Calculations with PET-OMAD-S in UPET gave the defect formation energy and maximum shift of a host atom shown here. The set covers 10 point defects in crystals that contain tungsten.

| crystal | crystal structure | defect | defect formation energy (eV) | max. shift of a host atom (Å) |
|---|---|---|---|---|
| WSiC2 | R3m | C-on-Si antisite, cell of 28 atoms | 2.86 | 0.317 |
| Ti2TaWN2 | P4mm | N vacancy (next to 4 Ta, 1 Ti and 1 W), cell of 23 atoms | 2.54 | 0.351 |
| TiPd2WSi4 | P4/mmm | Pd-on-W antisite, cell of 32 atoms | -0.02 | 0.023 |
| W | bcc | W interstitial, cell of 33 atoms | 12.40 | 0.543 |
| WTe2 | – | Te vacancy (site 1 of 2), sheet, cell of 35 atoms | 2.09 | 0.115 |
| Ta2W2Si5Ge3 | Pm | Ge-on-Si antisite (site 4 of 5), cell of 24 atoms | 0.50 | 0.029 |
| Ti5Ru4W | P4/mmm | W vacancy, cell of 39 atoms | 1.76 | 0.046 |
| Nb2CrWN2 | P4mm | Nb-on-W antisite, cell of 24 atoms | -0.23 | 0.028 |
| RuW | WC type | Ru vacancy, cell of 35 atoms | 3.34 | 0.052 |
| TaNb2WC2 | P3m1 | Ta vacancy, cell of 23 atoms | 4.77 | 0.076 |

- In most cases, where the maximum shift of a host atom is larger, the defect formation energy is higher.
- The trend fails for the N vacancy in Ti2TaWN2 against the Ta vacancy in TaNb2WC2. Maximum shift of a host atom: 0.351 Å and 0.076 Å. Defect formation energy: 2.54 eV and 4.77 eV. The defect formation energy of the N vacancy in Ti2TaWN2 is lower despite the larger maximum shift of a host atom.
- The defect formation energy spans from -0.23 eV for the Nb-on-W antisite in Nb2CrWN2 to 12.40 eV for the W interstitial in W.